The 7 crystals of space group Pmmn in the table below are compared by their band gaps, which were computed with GPAW 26.7.0 at the LDA level. Before these calculations, the structures of the crystals had been relaxed with a different method, PBE. The column for mean atomic mass follows from the formula alone and is therefore not a calculated result.

```
crystal	band gap (eV)	mean atomic mass (u)
ZrHfO4	4.1	55.6
HfGeO4	1.6	52.5
ZrHfS4	0.6	66.3
ZrHfSe4	0.2	97.6
NbNi2Ge	0.0	70.7
Sn	0.0	118.7
Cu3Sn	0.0	77.3
```

When only one element is changed down a group, as in ZrHfO4 4.1 eV, ZrHfS4 0.6 eV, ZrHfSe4 0.2 eV, the band gap goes down at every step. The mean atomic mass and the band gap appear to be inversely linked, since a higher mean atomic mass generally comes with a smaller band gap in this set. ZrHfSe4 does not follow this trend, however: its mean atomic mass is higher than that of NbNi2Ge (97.6 u against 70.7 u), yet its band gap, 0.2 eV, is larger than the 0.0 eV of NbNi2Ge.